## Sheets that contain nickel: density of states near the Fermi level, layer spacing and mean nearest-neighbour distance

12 sheets that contain nickel are listed below with their density of states near the Fermi level, layer spacing and mean nearest-neighbour distance. All values were calculated with rev-vdW-DF2 in VASP.

| crystal | form | DOS within 0.2 eV of the Fermi level (states/eV per atom) | layer spacing (Å) | mean nearest-neighbour distance (Å) |
|---|---|---|---|---|
| Ni2P2Te3S3 | 2 layers | 0.4 | 6.36 | 2.2442 |
| NiSO | turned 180°, O over O | 0.4 | 4.45 | 2.0501 |
| MnNiTe2 | 2 layers | 0.5 | 6.87 | 2.5607 |
| Ni2SbTe2 | 2 layers | 0.5 | 7.93 | 2.5762 |
| MnNiSe2 | 2 layers | 0.5 | 6.24 | 2.3610 |
| NiPtS2 | 2 layers | 0.6 | 6.13 | 2.2473 |
| NiSBr | 2 layers | 0.6 | 7.73 | 2.3007 |
| NiSb2Te4 | 2 layers | 0.7 | 13.41 | 2.8579 |
| CoNiI4 | 2 layers | 0.7 | 6.44 | 2.6572 |
| TiCdNiTe4 | 2 layers | 0.8 | 13.87 | 2.7436 |
| CoNiAsI | 2 layers | 0.9 | 6.57 | 2.3339 |
| Ni2SeS | 2 layers | 1.2 | 4.83 | 2.2371 |

The largest layer spacing belongs to TiCdNiTe4, at 13.87 Å. The smallest layer spacing belongs to NiSO, at 4.45 Å. Where the layer spacing is larger, the mean nearest-neighbour distance is usually larger too. NiSBr has a larger layer spacing than CoNiI4 (7.73 Å against 6.44 Å). Its mean nearest-neighbour distance is nevertheless smaller: 2.3007 Å against 2.6572 Å. The 5 crystals that contain tellurium have a mean layer spacing of 9.69 Å, the others one of 6.06 Å.